The table lists band gap and formation energy for 14 crystals of space group Pmn2_1 that contain oxygen, calculated with PBE in SIESTA.

```
crystal   band gap (eV)  formation energy (eV/atom)
ZrWO5              1.13                       −2.63
ZnSiO3             2.70                       −1.97
NbVO5              1.76                       −2.50
MgZnO2             1.91                       −2.09
NbBiO4             3.23                       −1.96
HfSnO4             1.87                       −2.49
HfWO4              0.00                       −2.58
CdSiO3             1.71                       −1.75
VWO4               0.00                       −2.28
MgCoO2             0.23                       −1.64
GaCoAgO3           0.00                       −0.88
NbSbO4             2.85                       −1.93
CuSiO3             0.00                       −1.52
ZrSnO4             1.83                       −2.45
```

Knowing the formation energy of an entry says little about its band gap in this table. Mean band gap: 2.61 eV for the 3 entries that contain niobium, 1.03 eV for the rest.